# Data brief: distance to the site's neighbours, density of states near the Fermi level and change in volume per atom of point defects in crystals that contain oxygen

This brief covers 12 point defects in crystals that contain oxygen. For each, it gives distance to the site's neighbours, density of states near the Fermi level and change in volume per atom. The values come from HISS calculations run in the unnamed code.

```
crystal   crystal structure                      defect  mean distance to neighbours (Å)  DOS within 0.4 eV of the Fermi level (states/eV per atom)  change in volume (%)
RuO2                   Pa-3                      25% Bi                            2.315                                                      0.163                 14.72
Sr2RuO4              I4/mmm                    12.5% Cl                            2.319                                                      0.140                 11.65
CdO               rock salt  As-doped, cell of 32 atoms                            2.553                                                      0.219                  4.60
SrCu2O3                Cmmm                     8.33% F                            2.124                                                      0.223                  1.62
Sr2Cu3O5               Cmmm   S-doped, cell of 40 atoms                            2.106                                                      0.110                  1.25
Ti2O              CdI2 type   F-doped, cell of 27 atoms                            2.213                                                      0.272                  0.94
Sc6In2O               Fm-3m  Pb-doped, cell of 36 atoms                            3.189                                                      0.867                  0.15
Ba2Nb5O9             P4/mmm  Ta-doped, cell of 32 atoms                            2.080                                                      0.108                 -0.04
IrO2                 rutile                    6.25% Se                            1.813                                                      0.202                 -0.11
Nb4O5              P4_2/nmc   W-doped, cell of 36 atoms                            2.111                                                      0.117                 -0.41
NbO                   Pm-3m                     8.33% W                            2.057                                                      0.248                 -0.64
Ca2CuO3                Immm  Li-doped, cell of 30 atoms                            1.966                                                      0.095                 -0.76
```

For distance to the site's neighbours, Pb-doped Sc6In2O leads with 3.189 Å. IrO2 with 6.25% Se comes last with 1.813 Å. The distance to the site's neighbours and the change in volume per atom tend to rise together. Crystals with a larger distance to the site's neighbours mostly have a larger change in volume per atom. Not every pair fits. For Pb-doped Sc6In2O, the distance to the site's neighbours is 3.189 Å, larger than the 2.315 Å of RuO2 with 25% Bi. Its change in volume per atom of 0.15 % is smaller than the 14.72 % of RuO2 with 25% Bi.